Below are 11 crystals of space group Amm2. Their density and volume per atom were calculated with optB86b-vdW. The program was VASP. Unlike the other values, the mean atomic mass is fixed by the formula.

```
crystal     density (g/cm³)  mean atomic mass (u)  volume per atom (Å³)
ZrHfRe2Si2             12.2                   116                15.870
HfTiGe2                 8.8                    93                17.448
ZrTiW2N2               11.3                    89                13.149
Nb3CN2                  7.4                    53                11.881
Si3Ge5                  3.9                    56                23.694
TiPbSO2                 6.7                    64                15.780
In4Sb3As                5.5                   112                33.864
Ga4Sb3As                5.4                    90                27.769
Al4Sb3As                4.0                    69                28.098
Ta2NbN3                12.6                    83                10.890
Ta2WN3                 15.3                    98                10.615
```

Ta2WN3 has the highest density, with 15.3 g/cm³. Si3Ge5 has the lowest, with 3.9 g/cm³. As a rule, a higher density goes with a smaller volume per atom in this table. Not every pair follows the trend. For ZrHfRe2Si2, the density is 12.2 g/cm³ and the volume per atom is 15.870 Å³. For Nb3CN2, they are 7.4 g/cm³ and 11.881 Å³. So ZrHfRe2Si2 has the higher density but the larger volume per atom. The higher density of ZrHfRe2Si2 comes from its heavier atoms. On average they weigh 116 u, against 53 u in Nb3CN2. This outweighs the larger volume per atom of ZrHfRe2Si2. In4Sb3As and Si3Ge5 also depart from the tendency: In4Sb3As has the higher density (5.5 g/cm³ against 3.9 g/cm³), yet its volume per atom is larger (33.864 Å³ against 23.694 Å³). Why is In4Sb3As denser than Si3Ge5, although its volume per atom is larger? Density equals mean atomic mass divided by volume per atom. The mean atomic mass of In4Sb3As is 112 u, against 56 u for Si3Ge5. That difference accounts for the higher density. The density rises steadily in the series Al4Sb3As 4.0 g/cm³, Ga4Sb3As 5.4 g/cm³, In4Sb3As 5.5 g/cm³. Here one element is replaced by heavier members of its group. Averaged over the 4 crystals that contain nitrogen, the density is 11.7 g/cm³. Averaged over the others, it is 6.6 g/cm³.